I ran PET-OMat-S calculations in UPET for 15 crystals of space group C2, and the table gives the resulting minimum optical phonon frequency, formation energy and Young's modulus.

```
crystal      min. optical phonon at Γ (cm⁻¹)  formation energy (eV/atom)  Young's modulus (GPa)
Si3Pb2C5                               116.2                        0.49                    281
Si5Ge7                                  74.2                        0.18                    114
Si3Ge5Sn2                               79.6                        0.05                    100
InAu10Bi                                25.7                       −0.04                     43
Cu3Pd7                                  76.6                       −0.05                    122
Cu3Pt7                                  51.3                       −0.07                    159
In3Au7                                  12.9                       −0.13                     33
W2MoSi4Ge2                             125.5                       −0.16                    286
Ga2In4SbAs5                             49.6                       −0.22                     68
Al3GaFe2                               106.5                       −0.25                    154
Ta3Si2Ge4                               89.5                       −0.29                    254
VCrP8                                  143.8                       −0.32                    183
K2Hg3Ge2Te8                             17.4                       −0.33                     12
Ga4FeAgSe8                              41.7                       −0.44                     47
LuSbAs                                  24.1                       −0.73                     86
```

- At the upper end of the formation energy values is Si3Pb2C5 with 0.49 eV/atom. At the lower end is LuSbAs with −0.73 eV/atom.
- In this set of crystals, the formation energy and the minimum optical phonon frequency do not appear to be related in any clear way.
- Of the crystals listed, 5 contain silicon. Their mean formation energy is 0.05 eV/atom, while the others have a mean of −0.26 eV/atom.